Set out below are the lattice parameter a and lattice parameter b of 7 crystals of space group P2/m that contain carbon. Every value was calculated with SevenNet 0.13.0, using SevenNet-0.

| crystal | a (Å) | b (Å) |
|---|---|---|
| MgZnB4C4 | 4.69 | 2.7690 |
| MgCdB4C4 | 4.69 | 2.7721 |
| MgPbB4C4 | 4.63 | 2.7990 |
| Nb2Mo2CN3 | 5.17 | 3.0724 |
| CrMoSe2C2 | 5.16 | 3.1094 |
| HfTaC2 | 5.58 | 3.2190 |
| ZrHfCN | 5.68 | 3.2770 |

Taken as a whole, the table shows the lattice parameter a increasing with the lattice parameter b, albeit not in every case. The tendency does not hold for MgPbB4C4 and MgZnB4C4. Although the lattice parameter b of MgPbB4C4 is larger (2.7990 Å as against 2.7690 Å), its lattice parameter a of 4.63 Å is smaller than the 4.69 Å of MgZnB4C4. Those crystals that contain boron, 3 in number, average 2.7800 Å in lattice parameter b, whereas the rest average 3.1694 Å. At 3.2770 Å, the lattice parameter b of ZrHfCN is the largest in the table, whereas that of MgZnB4C4, at 2.7690 Å, is the smallest.